# Crystals that contain lead: band gap, mean nearest-neighbour distance and density

Below you'll find band gap, mean nearest-neighbour distance and density for 16 crystals that contain lead. These are calculated values. I used VASP 6.6.1 with LAK. The mean atomic mass is not a result of the runs. It comes from the formula.

```
crystal,structure,mean atomic mass (u),band gap (eV),mean nearest-neighbour distance (Å),density (g/cm³)
PbTe,rock salt,167,1.37,3.3481,7.4
Pb4TeSe2S,I4/mmm,143,0.90,3.0930,7.4
SnPb4Se5,I4/mmm,134,0.72,3.1122,7.2
Si2Pb,P3m1,88,0.00,2.5302,5.4
Mg2Pb,CdI2 type,85,0.00,3.2117,5.3
Zr2HfPb3O9,P3m1,75,3.65,2.1249,8.3
MgPbS2,P4/mmm,74,0.39,2.8728,5.2
HfTiPb2O6,Imm2,74,2.93,2.0537,9.0
BaSrPb2O6,Imm2,74,0.53,2.2766,7.7
TiPbS3,P4mm,70,0.63,2.4246,4.5
BaSn2PbO6,Pmm2,68,1.86,2.1965,7.9
Si3Ge3PbC,Pmm2,65,0.00,2.2611,5.2
TiPbSO2,P4/mmm,64,0.70,2.2590,6.7
Be2PbP2,P-3m1,57,0.00,2.4173,5.4
PbAs2O6,P-31m,50,3.21,1.9301,6.4
CaTi2PbO6,Cmcm,44,1.78,2.0920,6.1
```

Group the crystals by whether they contain oxygen. The 7 that do have a mean band gap of 2.09 eV. The others come to 0.45 eV. Crystals with a larger band gap mostly have a higher density as well. It's a tendency, not a rule. It doesn't hold for every pair. CaTi2PbO6 has a band gap of 1.78 eV and BaSrPb2O6 one of 0.53 eV. Still, the density of CaTi2PbO6 (6.1 g/cm³) is lower than that of BaSrPb2O6 (7.7 g/cm³). Calculations like these cannot show that every crystal here can be made. Some of them are only known on paper.